**Minimum direct gaps of crystals that contain tellurium**

The minimum direct gaps of 9 crystals that contain tellurium were calculated with LDA. The program was GPAW 26.7.0. The results are in the table. The crystal structures were relaxed beforehand with PBE+D3(BJ). The mean atomic mass is not a calculated result. It follows from the formula.

| crystal | structure | mean atomic mass (u) | minimum direct gap (eV) |
|---|---|---|---|
| Mo2TeS3 | P3m1 | 69.28 | 1.0 |
| As2Te2Se | R3m | 96.80 | 0.2 |
| In4TeSe2S | Pm | 97.11 | 0.2 |
| WTeSe | P-6m2 | 130.14 | 0.7 |
| W4TeSe7 | Cm | 117.98 | 1.1 |
| TeI | P-1 | 127.25 | 0.3 |
| W2TeSe3 | C2/m | 122.03 | 1.1 |
| Y2Bi2Te3Se3 | Cm | 121.55 | 0.9 |
| WTeS | C2/m | 114.50 | 1.1 |

There is no clear connection between the mean atomic mass and the minimum direct gap in these data. Split the table in two. The 4 crystals that contain tungsten have a mean minimum direct gap of 1.0 eV. The rest have 0.5 eV.